**The density, formation energy and volume per atom of crystals of space group Cmmm**

Here we compare 9 crystals of space group Cmmm by their density, formation energy and volume per atom. The values are not measured but calculated, with PBE in VASP 6.6.1. The column for mean atomic mass is included for comparison. It is fixed by the formula rather than obtained from the calculations.

```
crystal      density (g/cm³)  formation energy (eV/atom)  volume per atom (Å³)  mean atomic mass (u)
W3H8                  10.171                      0.5464                   8.3                  50.9
Fe3Co2NiSn6            8.278                     -0.0797                  17.7                  88.0
Fe5Pt3                13.254                     -0.1438                  13.5                 108.1
La2CdCu2               6.951                     -0.2754                  24.7                 103.5
NbSbSe4                5.348                     -0.3136                  27.5                  88.4
VWSi4                  7.222                     -0.3880                  13.3                  57.9
GdGa2Ni                7.931                     -0.6385                  18.6                  88.8
YSc2AlN4               4.696                     -1.5620                  11.6                  32.7
BiVO4                  6.824                     -1.6466                  13.1                  54.0
```

As a rule, though not always, the crystals whose formation energy is higher are also those whose density is higher. The tendency has exceptions. One is La2CdCu2, which has a higher formation energy than GdGa2Ni (-0.2754 eV/atom against -0.6385 eV/atom) but a density of 6.951 g/cm³, lower than the 7.931 g/cm³ of GdGa2Ni.